Below are 12 films that contain nitrogen. For each, the table gives ionisation energy, electron affinity and minimum direct gap as calculated with PBEsol in GPAW 26.7.0. Geometries were not relaxed here. They were taken from a relaxation with PBE.

```
crystal         crystal structure                     film  ionisation energy (eV)  electron affinity (eV)  minimum direct gap (eV)
BN(11-20)                wurtzite                    5.1 Å                    6.51                    2.66                     3.85
Ge3N4(0001)                P6_3/m                    6.2 Å                    6.09                    5.05                     1.04
GaAlN2(11-20)                P3m1                    6.3 Å                    5.91                    3.72                     2.20
GaN(110)              zinc blende                    6.4 Å                    5.86                    4.30                     1.75
AlN(10-10)               wurtzite                    8.1 Å                    5.69                    3.17                     2.60
InN(10-10)               wurtzite                   12.4 Å                    5.27                    4.98                     0.28
Ga2PN(11-20)                  R3m                    5.3 Å                    5.24                    4.60                     0.77
GaIn2N3(100)               Cmc2_1                    5.2 Å                    4.98                    4.77                     0.21
B2PN(11-20)                   R3m                    8.7 Å                    4.87                    4.69                     0.91
AlBN2(010)                     Cm                    4.0 Å                    4.81                    3.70                     1.11
Li2SnN2(10-11)              P-3m1                    5.1 Å                    3.87                    2.75                     1.32
ScAlInN3(100)                   –  10 Å, Sc at the surface                    3.51                    2.08                     1.43
```

A larger minimum direct gap mostly goes with a smaller electron affinity in this table. Compare GaAlN2(11-20) with Li2SnN2(10-11). GaAlN2(11-20) has the larger minimum direct gap (2.20 eV against 1.32 eV), but its electron affinity is larger (3.72 eV against 2.75 eV).

The largest minimum direct gap is that of BN(11-20), at 3.85 eV. The smallest minimum direct gap is that of GaIn2N3(100), at 0.21 eV. Split the table by whether the crystals contain indium. The 3 that do have a mean minimum direct gap of 0.64 eV. The others average 1.73 eV.